Computed formation energy and mean nearest-neighbour distance of selected crystals of four elements

The table below lists the formation energy and mean nearest-neighbour distance of 15 crystals of four elements, as calculated with MACE-MPA-0 in MACE.

```json
[
  {"crystal": "HfCdCu2O4 (P-3m1)", "formation energy (eV/atom)": -1.57, "mean nearest-neighbour distance (Å)": 1.898},
  {"crystal": "AlInCu2O4 (P2/m)", "formation energy (eV/atom)": -1.68, "mean nearest-neighbour distance (Å)": 1.910},
  {"crystal": "Al2Ga2Bi2O9 (Pbam)", "formation energy (eV/atom)": -2.22, "mean nearest-neighbour distance (Å)": 1.918},
  {"crystal": "VMn3Al2B4 (Cm)", "formation energy (eV/atom)": -0.53, "mean nearest-neighbour distance (Å)": 2.013},
  {"crystal": "CrMoCN (P3m1)", "formation energy (eV/atom)": -0.21, "mean nearest-neighbour distance (Å)": 2.079},
  {"crystal": "Ba2CaTi3O9 (P4/mmm)", "formation energy (eV/atom)": -3.22, "mean nearest-neighbour distance (Å)": 2.138},
  {"crystal": "MgHf2IN3 (P4/mmm)", "formation energy (eV/atom)": -1.31, "mean nearest-neighbour distance (Å)": 2.278},
  {"crystal": "CdSiGe2S5 (Cm)", "formation energy (eV/atom)": -0.28, "mean nearest-neighbour distance (Å)": 2.352},
  {"crystal": "GdBi2BrO4 (P4/mmm)", "formation energy (eV/atom)": -2.14, "mean nearest-neighbour distance (Å)": 2.437},
  {"crystal": "Al8CoNi4Rh (P2/m)", "formation energy (eV/atom)": -0.66, "mean nearest-neighbour distance (Å)": 2.443},
  {"crystal": "MnFeNi5Pt (Immm)", "formation energy (eV/atom)": -0.16, "mean nearest-neighbour distance (Å)": 2.526},
  {"crystal": "Al4GeSb2Te (I-42m)", "formation energy (eV/atom)": -0.15, "mean nearest-neighbour distance (Å)": 2.569},
  {"crystal": "FeNi3PdPt3 (P-4m2)", "formation energy (eV/atom)": -0.12, "mean nearest-neighbour distance (Å)": 2.607},
  {"crystal": "MnGaFePt (F-43m)", "formation energy (eV/atom)": -0.30, "mean nearest-neighbour distance (Å)": 2.616},
  {"crystal": "InAg9SnSb (P4mm)", "formation energy (eV/atom)": -0.01, "mean nearest-neighbour distance (Å)": 3.005}
]
```

- A tendency can be seen for the formation energy to be higher in those crystals whose mean nearest-neighbour distance is larger.
- GdBi2BrO4 and VMn3Al2B4 illustrate that the relation is not strict: GdBi2BrO4 has the larger mean nearest-neighbour distance of the two (2.437 Å against 2.013 Å), yet the lower formation energy (-2.14 eV/atom against -0.53 eV/atom).
- The largest mean nearest-neighbour distance in the table belongs to InAg9SnSb (3.005 Å), the smallest to HfCdCu2O4 (1.898 Å).
- With almost equal mean nearest-neighbour distance, namely 2.437 Å for GdBi2BrO4 and 2.443 Å for Al8CoNi4Rh, the two crystals nevertheless show a clear difference in formation energy: -2.14 eV/atom and -0.66 eV/atom.